### The linear thermal expansion coefficient at 300 K and volume per atom of crystals that contain niobium

Below you will find 8 crystals that contain niobium. Their linear thermal expansion coefficient at 300 K and volume per atom were calculated with PET-OMAD-S, and UPET was the program used.

\begin{tabular}{lrr}
\hline
crystal & linear thermal expansion at 300 K (×10⁻⁶/K) & volume per atom (Å³) \\
\hline
NbMo3 (P4/mmm) & 5.43 & 15.813 \\
Nb2VB6 (R-3m) & 6.07 & 8.694 \\
TaNbW2 (P4/mmm) & 6.54 & 16.529 \\
Nb3W (Fm-3m) & 7.30 & 17.008 \\
Nb2Fe2SbAs (P-4m2) & 7.31 & 16.059 \\
Nb3Rh (Pm-3n) & 7.41 & 16.681 \\
TaNb3C4 (Pm-3m) & 7.64 & 11.004 \\
TaNbNi2 (P4/mmm) & 11.14 & 13.852 \\
\hline
\end{tabular}

Next, look at volume per atom against linear thermal expansion coefficient at 300 K. Here the values do not follow any clear pattern. The largest volume per atom belongs to Nb3W, at 17.008 Å³. At the other end sits Nb2VB6, whose volume per atom of 8.694 Å³ is the smallest in the table.